**Calculated linear thermal expansion coefficient at 300 K and Young's modulus of crystals that contain potassium**

Using VASP 6.6.1 at the PBEsol level, we calculated the linear thermal expansion coefficient at 300 K and Young's modulus of 13 crystals that contain potassium. The results are tabulated below. The mean atomic mass in the table is not a calculated result but follows directly from the chemical formula.

```
crystal	structure	linear thermal expansion at 300 K (×10⁻⁶/K)	mean atomic mass (u)	Young's modulus (GPa)
K4HCl3	Pm-3m	44.9	32.97	25.47
K2Li2TeS	Imma	32.4	41.96	34.09
KZnP	P6_3/mmc	18.7	45.15	71.14
K2BrCl	P4/mmm	40.4	48.39	22.78
K7NaSe4	P-43m	28.7	51.05	20.92
KLiTe	P6_3/mmc	24.4	57.88	34.03
KZnAs	P6_3/mmc	20.7	59.80	60.63
K4CdAs2	R-3m	27.0	59.81	20.17
KSnP	P6_3mc	15.9	62.93	49.61
K4IBr3	Pm-3m	42.5	65.38	18.97
KZnSb	P6_3/mmc	22.6	75.41	47.85
K3Bi	P6_3/mmc	30.4	81.57	15.24
CsK3I4	Pm-3m	43.2	94.73	13.99
```

K4HCl3 tops the table for linear thermal expansion coefficient at 300 K with 44.9 ×10⁻⁶/K, while KSnP comes last with 15.9 ×10⁻⁶/K. There is a broad tendency for a higher Young's modulus to go with a smaller linear thermal expansion coefficient at 300 K. K4HCl3 and K3Bi go against this tendency. K4HCl3 has the higher Young's modulus (25.47 GPa against 15.24 GPa), yet its linear thermal expansion coefficient at 300 K is larger (44.9 ×10⁻⁶/K against 30.4 ×10⁻⁶/K). Averaged over the 3 crystals that contain zinc, the linear thermal expansion coefficient at 300 K is 20.7 ×10⁻⁶/K. The remaining crystals average 33.0 ×10⁻⁶/K. The linear thermal expansion coefficient at 300 K increases at each step along KZnP 18.7 ×10⁻⁶/K, KZnAs 20.7 ×10⁻⁶/K, KZnSb 22.6 ×10⁻⁶/K, in which a single element is replaced by the next one down its group.